Table of mean nearest-neighbour distance, formation energy and minimum direct gap for crystals that contain indium

For 16 crystals that contain indium, I calculated the mean nearest-neighbour distance, formation energy and minimum direct gap with PBEsol in VASP, and the results are in the table below. As for the mean atomic mass, that is taken from the formula rather than calculated.

```
crystal      structure  mean atomic mass (u)  mean nearest-neighbour distance (Å)  formation energy (eV/atom)  minimum direct gap (eV)
Sc2AlInN4        P-4m2                  36.0                               2.0388                     −1.1700                      1.8
YSc4InN6          C2/m                  39.0                               2.2253                     −1.6414                      1.4
YAl2InN4          C2/m                  39.2                               2.1210                     −0.9806                      2.0
LiInSnO4        Pmc2_1                  43.5                               2.0567                     −1.6655                      0.3
ScAl2In3N6        P31m                  44.0                               1.9839                     −0.7458                      1.3
Sc2GaIn2N5        Imm2                  45.9                               2.2041                     −0.7410                      1.1
Ga4InN5           R-3m                  46.4                               2.1399                     −0.0835                      0.9
GaInO3            R-3c                  46.5                               1.9985                     −1.7117                      1.4
Al3In5N8          Cmm2                  47.9                               2.0150                     −0.5248                      0.6
GaInBP3           P3m1                  48.0                               2.1956                     −0.0221                      0.2
NbInSn2O6       P4/mmm                  54.1                               2.1416                     −1.7080                      1.3
GaIn3N4           C2/m                  58.8                               2.1935                      0.0968                      1.0
TaInO4            Cmmm                  60.0                               2.0059                     −2.3958                      2.4
Cs2LiInCl6        R-3m                  60.0                               2.7438                     −1.7256                      3.3
AlGa2In2As5         Cm                  77.1                               2.4855                     −0.2790                      0.2
InCo3PbS2         R-3m                  80.4                               2.2952                     −0.3601                      0.2
```

Broadly speaking, a crystal with a higher formation energy has a smaller minimum direct gap, but the pattern is not strict. YAl2InN4 doesn't follow this. Its formation energy is higher than that of NbInSn2O6 (−0.9806 eV/atom against −1.7080 eV/atom), yet its minimum direct gap, 2.0 eV, is larger than the 1.3 eV of NbInSn2O6.

ScAl2In3N6 and LiInSnO4 are another exception: ScAl2In3N6 has the higher formation energy (−0.7458 eV/atom against −1.6655 eV/atom), yet its minimum direct gap is larger than that of LiInSnO4 (1.3 eV against 0.3 eV). Take NbInSn2O6 and Cs2LiInCl6. Their formation energy is almost equal (−1.7080 eV/atom against −1.7256 eV/atom), while their minimum direct gap differs clearly (1.3 eV against 3.3 eV).